**Computed electron affinity, ionisation energy and minimum direct gap for films that contain oxygen**

This table gives the electron affinity, ionisation energy and minimum direct gap of 9 films that contain oxygen. All values were calculated with HSE06@PBE using GPAW 26.7.0. The structures used here are those obtained from an earlier relaxation with PBEsol.

| crystal | crystal structure | film | electron affinity (eV) | ionisation energy (eV) | minimum direct gap (eV) |
|---|---|---|---|---|---|
| RbAuO2(100) | Cmcm | 4.7 Å | 1.0 | 4.404 | 3.65 |
| LuNbO4(110) | I4_1/amd | 5.0 Å | 3.2 | 8.711 | 5.51 |
| Ga2O3(0001) | R-3c | 13.4 Å | 3.7 | 8.228 | 4.56 |
| NaHO(010) | P2_1/m | 5.1 Å | 1.5 | 5.650 | 4.11 |
| Al2O3(11-20) | R3m | 7.5 Å | 3.1 | 8.042 | 5.09 |
| YTaO4(010) | P2_1/c | 9.9 Å | 3.1 | 8.591 | 5.50 |
| In2O3(0001) | R-3c | 4.9 Å | 4.1 | 6.781 | 2.66 |
| GeO2(100) | P4_12_12 | 7.4 Å | 4.3 | 8.915 | 4.58 |
| K2HgO2(100) | I4/mmm | 3.9 Å | 0.8 | 4.060 | 3.24 |

I obtain the largest minimum direct gap for LuNbO4(110), with 5.51 eV, and the smallest for In2O3(0001), with 2.66 eV. As a rule, though with some exceptions, I find a larger minimum direct gap for crystals whose ionisation energy is higher. This does not hold for In2O3(0001) and RbAuO2(100). Although the ionisation energy of In2O3(0001) is higher (6.781 eV compared with 4.404 eV), its minimum direct gap of 2.66 eV is smaller than the 3.65 eV of RbAuO2(100). A similar departure occurs for GeO2(100) relative to YTaO4(010): the ionisation energy is higher for GeO2(100) (8.915 eV versus 8.591 eV), but the minimum direct gap is smaller for GeO2(100) (4.58 eV versus 5.50 eV).